The table lists the volume per atom, band gap and c-axis lattice thermal conductivity at 300 K of 10 crystals of three elements, which we calculate with PBEsol in Quantum ESPRESSO 7.5. The column for mean atomic mass follows directly from each formula and involves no calculation of the crystal.

```
crystal           volume per atom (Å³)  band gap (eV)  mean atomic mass (u)  c-axis lattice thermal conductivity at 300 K (W/(m K))
MgGeO3 (R-3)                       9.8           3.93                  29.0                                                      13
AlB2N3 (I-4m2)                     7.3           3.02                  15.1                                                     132
NaMgAs (P4/nmm)                   22.8           0.99                  40.7                                                       1
Hf2SN2 (P-3m1)                    14.0           0.87                  83.4                                                       8
Sr2PI (R-3m)                      33.3           1.45                  83.3                                                       1
ZrGeC2 (R3m)                      14.1           1.11                  47.0                                                      39
SrBe2N2 (I4/mcm)                  11.6           1.96                  26.7                                                       7
NaZnP (P4/nmm)                    18.3           0.85                  39.8                                                       2
MgZn2O3 (P-3m1)                    9.6           1.90                  33.8                                                       6
AlIn2N3 (I-4m2)                   13.6           0.46                  49.8                                                      48
```

Crystals with a higher c-axis lattice thermal conductivity at 300 K mostly have a smaller volume per atom. ZrGeC2 and MgZn2O3 run against this tendency: ZrGeC2 has the higher c-axis lattice thermal conductivity at 300 K of the two (39 W/(m K) against 6 W/(m K)), yet its volume per atom, 14.1 Å³, is larger than that of MgZn2O3, 9.6 Å³. Another exception involves AlIn2N3 and MgGeO3. Although the c-axis lattice thermal conductivity at 300 K of AlIn2N3 is higher (48 W/(m K) against 13 W/(m K)), the volume per atom of AlIn2N3 is larger than that of MgGeO3 (13.6 Å³ against 9.8 Å³). Averaged over the 4 crystals that contain nitrogen, the c-axis lattice thermal conductivity at 300 K comes to 49 W/(m K), against 10 W/(m K) for the rest.